## Table: mean nearest-neighbour distance, surface energy and work function of films with (110) faces that contain ruthenium

This entry records the mean nearest-neighbour distance, surface energy and work function of 9 films with (110) faces that contain ruthenium. The values came from PBE calculations run in Quantum ESPRESSO.

```
crystal        crystal structure    film  mean nearest-neighbour distance (Å)  surface energy (J/m²)  work function (eV)
ScRu(110)              CsCl type  11.3 Å                                2.739                  1.812               4.047
TiTaRu2(110)              P4/mmm   6.6 Å                                2.655                  2.325               4.572
Ta2NbRu3(110)             P4/mmm   8.7 Å                                2.638                  2.229               4.537
ZrCrRu2(110)              P4/mmm   8.9 Å                                2.602                  1.960               4.181
TiRu(110)              CsCl type   8.7 Å                                2.599                  2.561               4.537
RuGe(110)              CsCl type   4.3 Å                                2.597                  1.399               4.606
AlRu(110)              CsCl type   4.2 Å                                2.578                  2.376               4.707
NiRuGe2(110)              P4/mmm   4.3 Å                                2.531                  0.802               4.770
Fe2NiRu(110)              P4/mmm   6.3 Å                                2.479                  2.093               4.853
```

At the top of the range for mean nearest-neighbour distance stood ScRu(110) with 2.739 Å, and at the bottom stood Fe2NiRu(110) with 2.479 Å. In most cases, a crystal with a larger work function showed a smaller mean nearest-neighbour distance. TiTaRu2(110) and ZrCrRu2(110) were one exception. Although TiTaRu2(110) had the larger work function (4.572 eV, against 4.181 eV for ZrCrRu2(110)), its mean nearest-neighbour distance of 2.655 Å was larger than the 2.602 Å of ZrCrRu2(110).